We calculated the volume per atom, formation energy and density of 8 crystals of space group F-43m with LDA. The runs were done in Quantum ESPRESSO. The table shows the results.

| crystal | volume per atom (Å³) | formation energy (eV/atom) | density (g/cm³) |
|---|---|---|---|
| CsKCrF6 | 16.020 | −2.901 | 3.9 |
| CsKMoF6 | 16.843 | −2.822 | 4.2 |
| NaLiZn3Te4 | 26.497 | −0.493 | 5.1 |
| CsKWF6 | 16.835 | −2.703 | 5.1 |
| BaSrZnMoO6 | 12.376 | −2.714 | 6.5 |
| LiMgPtSn | 15.977 | −0.720 | 9.0 |
| YInAu4 | 19.131 | −0.478 | 14.3 |
| ZrAgIr4 | 15.908 | −0.212 | 16.8 |

The largest value of the density is 16.8 g/cm³, for ZrAgIr4. The smallest is 3.9 g/cm³, for CsKCrF6. Crystals with a higher formation energy mostly have a higher density. NaLiZn3Te4 is an exception. Its formation energy is higher than that of BaSrZnMoO6 (−0.493 eV/atom against −2.714 eV/atom). But its density is lower: 5.1 g/cm³ against 6.5 g/cm³.